**Results for films that contain germanium: density of states near the Fermi level and work function**

This page collects calculated density of states near the Fermi level and work function for 14 films that contain germanium. The calculations used PBEsol as implemented in SIESTA 5.4.2. The geometries used here were relaxed with PBE in a separate step.

```
crystal           crystal structure    film  DOS within 0.2 eV of the Fermi level (states/eV per atom)  work function (eV)
WMoSi2Ge2(110)                 P4mm   9.3 Å                                                        0.6                 4.3
TiTaSiGe(010)                    Cm   5.3 Å                                                        0.8                 4.2
CrMoSiGe(001)                  P2_1   4.8 Å                                                        0.7                 4.5
MnCoGe(11-20)              P6_3/mmc   6.1 Å                                                        0.9                 4.6
Pt2SiGe(010)                 Pmc2_1   6.1 Å                                                        0.5                 4.8
Si2GeSn(110)                 P4/mmm  10.9 Å                                                        0.4                 4.4
NbNi2Ge(100)                   Pmmn   4.0 Å                                                        1.1                 4.4
HfTiSi2Ge2(110)                F222   8.7 Å                                                        0.5                 3.9
Ge3Sn4(001)                    C2/m  12.3 Å                                                        0.4                 4.1
LiBe2GePb(100)               P4/nmm   7.9 Å                                                        0.2                 3.6
Pd4Pt2Si2Ge(110)               Amm2   5.2 Å                                                        0.4                 4.7
NiPdSiGe(110)                  Pmm2   7.1 Å                                                        0.4                 4.7
MoSiGe(010)                    Cmmm   8.1 Å                                                        0.4                 4.4
Ni2SiGe(110)                   Pmm2  11.4 Å                                                        0.3                 4.6
```

The density of states near the Fermi level varies without a clear pattern when the crystals are ordered by work function. Across the table the work function ranges from 3.6 eV for LiBe2GePb(100) to 4.8 eV for Pt2SiGe(010).